A comparison of outward shift of the neighbours, maximum shift of a host atom and defect formation energy across point defects in crystals that contain tellurium

For 9 point defects in crystals that contain tellurium, the outward shift of the neighbours, maximum shift of a host atom and defect formation energy were calculated with MACE-MPA-0 using MACE 0.3.16, and the results are gathered in the following table.

| crystal | crystal structure | defect | mean outward shift of neighbours (Å) | max. shift of a host atom (Å) | defect formation energy (eV) |
|---|---|---|---|---|---|
| PdPtTe2Se2 | Pm | Pt-on-Se antisite (next to 1 Pd and 2 Pt), cell of 24 atoms | −0.070 | 0.31 | 0.53 |
| Ba2CuTeO2 | P4/mmm | Ba vacancy, cell of 23 atoms | 0.136 | 0.34 | 5.13 |
| GeBi2Te2Se2 | – | Te vacancy (6-fold site), sheet, cell of 27 atoms | −0.202 | 0.48 | 1.42 |
| Sb2Te2Se | – | Sb vacancy (next to 6 Te), sheet, cell of 34 atoms | −0.093 | 0.25 | 0.97 |
| BiSbTe3 | – | Bi-on-Te antisite (next to 2 Bi and 1 Sb), sheet, cell of 20 atoms | −0.029 | 0.12 | 0.69 |
| Ge3SnTe3Se | Pm | Se-on-Te antisite (site 1 of 3), cell of 32 atoms | −0.099 | 0.15 | −0.08 |
| InTe | rock salt | In-on-Te antisite, cell of 32 atoms | −0.053 | 0.06 | 0.03 |
| Cd4HgTe4Se | Imm2 | Te vacancy (next to 4 Cd), cell of 29 atoms | −0.381 | 0.89 | 2.50 |
| MgZn3Te4 | P-43m | Zn-on-Mg antisite, cell of 32 atoms | −0.103 | 0.10 | 0.68 |

- Of all the crystals listed, the Te vacancy in Cd4HgTe4Se shows the largest maximum shift of a host atom (0.89 Å), while the smallest maximum shift of a host atom belongs to the In-on-Te antisite in InTe (0.06 Å).
- In most cases, a crystal whose maximum shift of a host atom is larger than that of another also has the higher defect formation energy of the two, though some pairs depart from this pattern.
- The comparison between the Pt-on-Se antisite in PdPtTe2Se2 and the Bi-on-Te antisite in BiSbTe3 does not fit this picture. The maximum shift of a host atom of the Pt-on-Se antisite in PdPtTe2Se2 is 0.31 Å, larger than the 0.12 Å of the Bi-on-Te antisite in BiSbTe3, but the defect formation energy of the Pt-on-Se antisite in PdPtTe2Se2 is lower, at 0.53 eV compared with 0.69 eV.
- The 5 crystals that contain selenium have a mean maximum shift of a host atom of 0.42 Å, while the remaining ones have a mean of 0.15 Å.

The defect energies are those of neutral defects, with atoms exchanged with the pure elements.